**Table of volume per atom and density for crystals of space group P3m1**

Here we give the volume per atom and density of 8 crystals of space group P3m1. The values come from PBE calculations in VASP 6.6.1. The mean atomic mass needs no calculation. The formula fixes it.

```
crystal   volume per atom (Å³)  density (g/cm³)  mean atomic mass (u)
NaOs                      17.7             9.99                 106.6
HfIn2Se5                  30.3             5.51                 100.4
MgZn2Te3                  31.1             4.78                  89.6
Ta2SiO3                   13.2             9.15                  73.0
Ga4P3N                    18.6             4.32                  48.2
GaP2                      21.9             3.32                  43.9
P                         17.1             3.01                  31.0
Mg5O                      19.9             1.91                  22.9
```

The density ranges from 1.91 g/cm³ for Mg5O to 9.99 g/cm³ for NaOs. Crystals with a higher mean atomic mass mostly have a higher density as well. There are exceptions. Compare HfIn2Se5 and Ta2SiO3: mean atomic mass 100.4 u and 73.0 u, density 5.51 g/cm³ and 9.15 g/cm³. Here the crystal with the higher mean atomic mass has the lower density, against the trend. The atoms of HfIn2Se5 are heavier, yet HfIn2Se5 is less dense than Ta2SiO3. The reason is that they take up more room. The volume per atom is 30.3 Å³ for HfIn2Se5 and 13.2 Å³ for Ta2SiO3. Density is mean atomic mass divided by volume per atom, so the larger volume outweighs the higher mass. The mean density is 3.55 g/cm³ for the 3 crystals that contain phosphorus, and 6.27 g/cm³ for the rest.